Computed values of layer spacing and band gap for sheets that contain sulfur

Values of layer spacing and band gap are given for 9 sheets that contain sulfur. All were obtained from PBEsol+D3 calculations performed with SIESTA 5.4.2.

| crystal | form | layer spacing (Å) | band gap (eV) |
|---|---|---|---|
| Sn4Te3SeS4 | 2 layers | 5.990 | 0.000 |
| SiPbCS | 2 layers | 7.860 | 0.314 |
| SnS2 | 4 layers | 5.645 | 0.899 |
| In4Se3S | 2 layers | 8.267 | 1.174 |
| In3Se2S | 2 layers | 8.091 | 1.177 |
| Al2SeS | 2 layers | 7.973 | 1.610 |
| InS | 3 layers | 4.151 | 1.762 |
| Ga2SeS | turned 180°, S over Ga | 7.739 | 1.762 |
| Ga4SeS3 | 2 layers | 7.665 | 1.959 |

- The band gap does not vary in any consistent way with the layer spacing among these crystals.
- Although their layer spacing is almost equal, 7.860 Å for SiPbCS and 7.739 Å for Ga2SeS, the two differ clearly in band gap: 0.314 eV against 1.762 eV.
- The band gap ranges from 0.000 eV for Sn4Te3SeS4 to 1.959 eV for Ga4SeS3.